## Calculated work function and density of states near the Fermi level for films that contain copper

Using CP2K 2026.2 with LDA, we computed the work function and density of states near the Fermi level of 8 films that contain copper. The table summarizes the results. The structures had been relaxed beforehand with r2SCAN.

```
crystal        crystal structure    film  work function (eV)  DOS within 0.2 eV of the Fermi level (states/eV per atom)
Ca2CuO3(100)                Immm   8.1 Å               3.374                                                      0.230
Al3Cu2Ag(110)               P2/m   7.1 Å               4.627                                                      0.267
AlCuAg(100)                 Imm2   6.0 Å               4.204                                                      0.306
Al2Cu(101)                I4/mcm   5.6 Å               4.614                                                      0.309
Cu3Sn(0001)             P6_3/mmc   6.4 Å               4.921                                                      0.400
AlCu3(100)                  Pmmn   6.3 Å               5.040                                                      0.415
NiCu6(100)                  C2/m  12.4 Å               5.002                                                      0.433
Ni2Cu7(10-10)              P-31m  11.2 Å               4.840                                                      0.660
```

- Crystals with a larger work function tend to have a higher density of states near the Fermi level as well.
- AlCu3(100) runs against this trend: its work function is larger than that of Ni2Cu7(10-10) (5.040 eV against 4.840 eV), yet its density of states near the Fermi level, at 0.415 states/eV per atom, is lower than the 0.660 states/eV per atom of Ni2Cu7(10-10).
- The highest density of states near the Fermi level in the table belongs to Ni2Cu7(10-10) (0.660 states/eV per atom), the lowest to Ca2CuO3(100) (0.230 states/eV per atom).